## Crystals that contain silicon: Debye temperature, density and shear modulus

For 12 crystals that contain silicon we calculated the Debye temperature, density and shear modulus with PET-OMat-S, using UPET. The results are collected in the table below. Calculations of this kind do not show whether all of these crystals can be made, and some of them exist only on paper.

```
crystal      structure  elastic Debye temperature (K)  density (g/cm³)  shear modulus (GPa)
Pt4SiGe           C2/m                            253           14.856                54.77
PtIrSi2         Pmn2_1                            376           12.365                95.95
RhSi             P2_13                            447            8.289                82.83
Al3Mo3Si2Ge         C2                            543            6.262               101.19
ZnInSiN3            Cc                            556            5.684                84.91
CdCuAgSiTe4        I-4                            184            5.604                16.65
SiGe3Sn2          P3m1                            280            4.917                32.11
Si3GeSn2N8          Pm                            515            4.687                61.72
Ag3SiP7         P2_1/m                            340            4.490                33.66
ZrSi4GeN8          I-4                            648            4.176                78.04
Si3As4          P6_3/m                            252            3.569                17.52
SiO2               R32                            484            2.028                27.68
```

At 101.19 GPa, the shear modulus of Al3Mo3Si2Ge is the highest in the set. The lowest value, 16.65 GPa, belongs to CdCuAgSiTe4. Crystals with a higher shear modulus generally have a higher Debye temperature as well. This tendency is not without exceptions. Pt4SiGe has a higher shear modulus than SiO2 (54.77 GPa against 27.68 GPa), yet its Debye temperature is lower (253 K against 484 K). PtIrSi2 also departs from the trend when compared with Si3GeSn2N8, as it combines a higher shear modulus (95.95 GPa versus 61.72 GPa) with a lower Debye temperature (376 K versus 515 K).